**Calculated density of states near the Fermi level and work function of films that contain copper**

Calculations with PBEsol, carried out in Quantum ESPRESSO 7.5, give the density of states near the Fermi level and work function of the 8 films that contain copper listed below.

| crystal | crystal structure | film | DOS within 0.2 eV of the Fermi level (states/eV per atom) | work function (eV) |
|---|---|---|---|---|
| CuPt2(111) | – | 14 Å, Cu at the surface | 1.16 | 4.88 |
| MgAl2Cu(001) | Cmcm | 3.5 Å | 0.77 | 4.11 |
| SrCu2O3(100) | Pmmn | 5.9 Å | 0.63 | 4.09 |
| CoCuSiGe(010) | Pmc2_1 | 11.5 Å | 0.54 | 4.08 |
| AlNiCu2(110) | F-43m | 4.0 Å | 0.50 | 4.70 |
| Co2CuSi3(111) | – | 12 Å, Cu at the surface | 0.45 | 4.59 |
| NiCuSb2(11-20) | P-3m1 | 14.2 Å | 0.44 | 4.63 |
| Al4CuPt(11-20) | R-3m | 6.2 Å | 0.42 | 4.57 |

No clear relation between density of states near the Fermi level and work function appears in this table.